We calculated the mean nearest-neighbour distance, density and density of states near the Fermi level of 10 crystals of three elements with LDA, running the calculations in CP2K 2026.2. The table gathers the results. Note the difference in origin: the mean atomic mass follows from the formula, not from the calculations.

```json
[
  {"crystal": "SiGeC", "structure": "P3m1", "mean atomic mass (u)": 37.6, "mean nearest-neighbour distance (Å)": 2.006, "density (g/cm³)": 4.09, "DOS within 0.2 eV of the Fermi level (states/eV per atom)": 0.2},
  {"crystal": "CoPO3", "structure": "P4mm", "mean atomic mass (u)": 27.6, "mean nearest-neighbour distance (Å)": 1.840, "density (g/cm³)": 4.75, "DOS within 0.2 eV of the Fermi level (states/eV per atom)": 0.5},
  {"crystal": "ZrTiSi2", "structure": "Pmn2_1", "mean atomic mass (u)": 48.8, "mean nearest-neighbour distance (Å)": 2.504, "density (g/cm³)": 5.21, "DOS within 0.2 eV of the Fermi level (states/eV per atom)": 0.3},
  {"crystal": "SiGe3Sn2", "structure": "P3m1", "mean atomic mass (u)": 80.6, "mean nearest-neighbour distance (Å)": 2.483, "density (g/cm³)": 5.37, "DOS within 0.2 eV of the Fermi level (states/eV per atom)": 0.0},
  {"crystal": "Sc2GeTe4", "structure": "R-3m", "mean atomic mass (u)": 96.1, "mean nearest-neighbour distance (Å)": 2.777, "density (g/cm³)": 5.58, "DOS within 0.2 eV of the Fermi level (states/eV per atom)": 1.0},
  {"crystal": "ZnCu3O4", "structure": "P4mm", "mean atomic mass (u)": 40.0, "mean nearest-neighbour distance (Å)": 1.931, "density (g/cm³)": 5.99, "DOS within 0.2 eV of the Fermi level (states/eV per atom)": 0.4},
  {"crystal": "GaCuO2", "structure": "P-6m2", "mean atomic mass (u)": 41.3, "mean nearest-neighbour distance (Å)": 2.017, "density (g/cm³)": 6.20, "DOS within 0.2 eV of the Fermi level (states/eV per atom)": 0.4},
  {"crystal": "Zr3VC4", "structure": "Pm-3m", "mean atomic mass (u)": 46.6, "mean nearest-neighbour distance (Å)": 2.260, "density (g/cm³)": 6.70, "DOS within 0.2 eV of the Fermi level (states/eV per atom)": 0.3},
  {"crystal": "CoSbO3", "structure": "P4mm", "mean atomic mass (u)": 45.7, "mean nearest-neighbour distance (Å)": 1.923, "density (g/cm³)": 7.10, "DOS within 0.2 eV of the Fermi level (states/eV per atom)": 0.5},
  {"crystal": "ZrInCu2", "structure": "Heusler", "mean atomic mass (u)": 83.3, "mean nearest-neighbour distance (Å)": 2.725, "density (g/cm³)": 8.88, "DOS within 0.2 eV of the Fermi level (states/eV per atom)": 0.3}
]
```

As a rough rule, crystals with a larger mean nearest-neighbour distance also tend to have a higher mean atomic mass. SiGeC and CoSbO3 run against this tendency. SiGeC has the larger mean nearest-neighbour distance of the two (2.006 Å and 1.923 Å), while its mean atomic mass is lower (37.6 u and 45.7 u).